The following table covers 10 crystals that contain antimony. Their mean nearest-neighbour distance and formation energy are not measured values but results of revPBE calculations that I carried out with SIESTA. The mean atomic mass follows directly from the formula and does not depend on the calculations.

```
crystal	structure	mean nearest-neighbour distance (Å)	mean atomic mass (u)	formation energy (eV/atom)
LaInSb	I4_1md	3.105	125.2	-0.579
GeSnSb4Te8	P2/m	3.025	121.4	-0.036
ScGeSbTe4	Cccm	3.003	107.1	-0.381
ScGeSbTe4	Cmme	3.015	107.1	-0.379
Nb3Sb	Pm-3n	2.744	100.1	-0.244
Al3Sb2As	Imm2	2.581	66.6	-0.295
Al3SbAs2	Imm2	2.540	58.8	-0.388
BaSrVSbO6	Pm	2.031	49.4	-2.283
Sr2VSbO6	Pm	2.018	44.4	-2.303
Na2LiSbO4	P-6m2	2.122	29.8	-1.169
```

Among these crystals, the mean nearest-neighbour distance reaches its maximum of 3.105 Å for LaInSb and its minimum of 2.018 Å for Sr2VSbO6. Where one crystal has a higher mean atomic mass than another, its mean nearest-neighbour distance is in most cases larger too. Compared with Na2LiSbO4, BaSrVSbO6 has a higher mean atomic mass, 49.4 u against 29.8 u. Its mean nearest-neighbour distance, however, is smaller: 2.031 Å for BaSrVSbO6 and 2.122 Å for Na2LiSbO4.